Crystals of space group Cm that contain nitrogen: shear modulus, Poisson's ratio, mean nearest-neighbour distance and bulk modulus

For 9 crystals of space group Cm that contain nitrogen, the following table gives the shear modulus, Poisson's ratio, mean nearest-neighbour distance and bulk modulus as calculated with PET-MAD-S 1.6 in UPET 0.3.1.

| crystal | shear modulus (GPa) | Poisson's ratio | mean nearest-neighbour distance (Å) | bulk modulus (GPa) |
|---|---|---|---|---|
| Al2Ga3InAs4N2 | 50 | 0.2603 | 2.134 | 88.43 |
| Ga5AsPN3 | 68 | 0.2636 | 2.049 | 121.87 |
| ScGaIn4N6 | 59 | 0.3187 | 2.058 | 142.76 |
| YSc4Al2InN8 | 50 | 0.3481 | 2.011 | 147.10 |
| YAl4GaN6 | 86 | 0.2939 | 1.914 | 180.50 |
| Sc6AlInN8 | 152 | 0.1985 | 2.196 | 201.06 |
| HfTiCN | 168 | 0.2049 | 2.179 | 229.12 |
| ZrTaNb4N6 | 206 | 0.1794 | 2.232 | 252.29 |
| Ta3NbN5 | 127 | 0.2930 | 2.103 | 265.27 |

The Poisson's ratio ranges from 0.1794 for ZrTaNb4N6 to 0.3481 for YSc4Al2InN8. Where the Poisson's ratio is higher, the mean nearest-neighbour distance is mostly smaller. ScGaIn4N6 and Ga5AsPN3 go against this tendency: ScGaIn4N6 has the higher Poisson's ratio (0.3187 against 0.2636), yet its mean nearest-neighbour distance is larger (2.058 Å against 2.049 Å).